**Computed maximum zone-centre phonon frequency without LO shift, volume per atom and refractive index of crystals that contain lutetium**

We consider 18 crystals that contain lutetium. Their maximum zone-centre phonon frequency without LO shift, volume per atom and refractive index were computed in the unnamed plane-wave code at the PBEsol level and are listed below. The mean atomic mass depends only on the formula. It is therefore not an outcome of the calculations.

```
crystal    structure  max. phonon at Γ, no LO shift (cm⁻¹)  volume per atom (Å³)  long-wavelength refractive index  mean atomic mass (u)
LuSc2F9         Cmmm                                   622                  17.3                              1.48                    36
LaLuF6          P2/m                                   449                  15.6                              1.58                    53
Lu2Si2O7      P2_1/m                                  1033                  12.2                              1.85                    47
LuScAs2O8      I-4m2                                   883                  12.0                              1.99                    41
LuScTa2O8      I-4m2                                   948                  13.4                              2.08                    59
LuNbO4          C2/m                                   847                  14.6                              2.10                    55
LuSc2AlO6      P-6m2                                   791                  11.8                              2.10                    39
LuScNb2O8      I-4m2                                   923                  13.4                              2.12                    44
Lu2O3           C2/m                                   627                  12.7                              2.13                    80
LuYGa2O6        Imm2                                   700                  10.9                              2.15                    50
LuYIn2O6        Imm2                                   634                  13.2                              2.16                    59
LuGaO3          R-3c                                   706                  10.7                              2.16                    59
LuYSc2O6        Imm2                                   694                  12.2                              2.18                    45
LaLuAl2O6     P4/mmm                                   789                  10.2                              2.19                    46
LuSbO4        I4_1/a                                   711                  12.0                              2.19                    60
LuNbO4        I4_1/a                                   782                  11.7                              2.25                    55
Lu3Si5N9O       Pbcm                                  1171                  11.5                              2.26                    45
LuTa3O9         Pnma                                   894                  11.4                              2.37                    66
```

- The refractive index and the volume per atom tend to move in opposite directions. Where the refractive index is higher, the volume per atom is mostly smaller.
- LuYIn2O6 is an exception. Its refractive index is higher than that of LuSc2AlO6 (2.16 against 2.10). Yet its volume per atom, 13.2 Å³, is larger than that of LuSc2AlO6, 11.8 Å³.
- The refractive index reaches its maximum for LuTa3O9 and its minimum for LuSc2F9. The two values are 2.37 and 1.48.
- Take LuYIn2O6, with a refractive index of 2.16, and LaLuAl2O6, with 2.19. The two are close. The volume per atom, at 13.2 Å³ and 10.2 Å³, is not.

Whether all of these crystals can be made is not shown by such calculations. Some of them are purely theoretical.